### Table of volume per atom, band gap and formation energy for crystals that contain chlorine

This table contains 15 crystals that contain chlorine. Their volume per atom, band gap and formation energy were computed with PBE+D3(BJ) in Quantum ESPRESSO. The column of mean atomic mass is taken from the formulae and does not depend on the calculations. These results do not indicate whether every crystal listed can be made, and some of the crystals exist only on paper.

```
crystal     structure  volume per atom (Å³)  band gap (eV)  mean atomic mass (u)  formation energy (eV/atom)
CdGeCl2O2        Pmm2                17.493            0.8                 47.99                      −1.143
CuCl2        fluorite                18.744            0.0                 44.82                      −0.121
CuBiSCl2         Cmcm                21.241            0.7                 75.10                      −0.696
LiBiSCl2         Cmcm                21.340            2.4                 63.78                      −1.233
Na2CuBr2Cl       P3m1                21.852            1.6                 50.80                      −1.267
CdCl2        fluorite                22.972            1.6                 61.10                      −1.021
CaZnCl4          P2/m                24.411            3.8                 41.21                      −1.857
BiSCl            Pnma                25.265            1.8                 92.16                      −0.797
SrCdAsCl         Pmm2                26.212            0.0                 77.60                      −1.122
Ag4I2BrCl        I4mm                26.825            1.0                100.08                      −0.396
Bi4Se3SCl4         Pm                27.097            1.7                103.89                      −0.740
BiSeCl           Pnma                27.380            1.7                107.80                      −0.724
Bi2S2ICl       Pmn2_1                27.527            1.7                107.40                      −0.715
Bi4S4I3Cl          Pm                28.798            1.5                115.03                      −0.678
BiCl3             P-3                33.593            3.3                 78.83                      −1.094
```

Among the crystals listed, BiCl3 has the largest volume per atom, at 33.593 Å³, and CdGeCl2O2 the smallest, at 17.493 Å³. A general tendency is observed for the mean atomic mass and the volume per atom to rise together. An exception is formed by CuBiSCl2 and CaZnCl4: CuBiSCl2 has the higher mean atomic mass (75.10 u against 41.21 u), yet its volume per atom is smaller (21.241 Å³ against 24.411 Å³).